Computed change in volume per atom and distance to the site's neighbours for a set of point defects in crystals that contain carbon

The following table reports calculated change in volume per atom and distance to the site's neighbours for 9 point defects in crystals that contain carbon. The calculations were made with GFN1-xTB, and tblite was used throughout.

| crystal | crystal structure | defect | change in volume (%) | mean distance to neighbours (Å) |
|---|---|---|---|---|
| C | diamond | As-doped, cell of 54 atoms | 4.4 | 1.776 |
| Si4SnC5 | Cm | Ge-doped, cell of 30 atoms | 0.6 | 1.995 |
| VC | rock salt | Ti-doped, cell of 32 atoms | 0.2 | 2.093 |
| Ti2CN | Pmmm | 16.7% Zr | 1.2 | 2.134 |
| GeC | P3m1 | 5% Sb | 1.5 | 2.234 |
| Ti6C5N | P-3m1 | 16.7% Hf | 3.7 | 2.289 |
| TiC | rock salt | P-doped, cell of 32 atoms | 3.4 | 2.318 |
| Ti3CN2 | P-3m1 | 16.7% Mo | 2.5 | 2.330 |
| SiGe6C | P3m1 | Bi-doped, cell of 32 atoms | 2.2 | 2.647 |

The largest distance to the site's neighbours in the table belongs to Bi-doped SiGe6C (2.647 Å). The smallest is that of As-doped C (1.776 Å). The values of the change in volume per atom and those of the distance to the site's neighbours vary independently of one another, as far as this table shows.